# Bulk modulus, product of resistivity and mean free path and shear modulus for a set of crystals of two elements

Calculated bulk modulus, product of resistivity and mean free path and shear modulus are given for 12 crystals of two elements, using PBEsol as implemented in VASP 6.6.1.

```
crystal   structure  bulk modulus (GPa)  resistivity × mean free path (×10⁻¹⁶ Ω m²)  shear modulus (GPa)
YAs       rock salt                82.9                                       55.46                54.38
K3Li          Fm-3m                 4.7                                       23.80                 1.61
K3Ba          Fm-3m                 4.9                                       22.74                 1.57
HfAl3        I4/mmm               112.8                                       15.16                89.56
IrSn2      fluorite               128.8                                       11.36                37.36
Fe3Si    Cu3Au type               207.5                                        9.82                64.46
In2Co        I4/mcm                55.9                                        9.70                47.02
Nb2Ru        I4/mmm               233.3                                        8.07                61.35
Fe3W          Fm-3m               246.0                                        8.01                78.77
CoCu           Pmmn               193.0                                        7.04                79.50
Ni3Tc    Cu3Au type               236.8                                        5.01                89.98
TiNb      CsCl type               145.9                                        3.88                 7.91
```

Across the set, product of resistivity and mean free path spans 3.88 ×10⁻¹⁶ Ω m² (TiNb) to 55.46 ×10⁻¹⁶ Ω m² (YAs). In general, bulk modulus falls as product of resistivity and mean free path rises in this set. An exception is Nb2Ru, whose product of resistivity and mean free path of 8.07 ×10⁻¹⁶ Ω m² exceeds that of TiNb (3.88 ×10⁻¹⁶ Ω m²), yet whose bulk modulus (233.3 GPa) is higher than that of TiNb (145.9 GPa). With a product of resistivity and mean free path of 9.82 ×10⁻¹⁶ Ω m², Fe3Si is close to In2Co (9.70 ×10⁻¹⁶ Ω m²). Their bulk moduli, however, are 207.5 GPa and 55.9 GPa.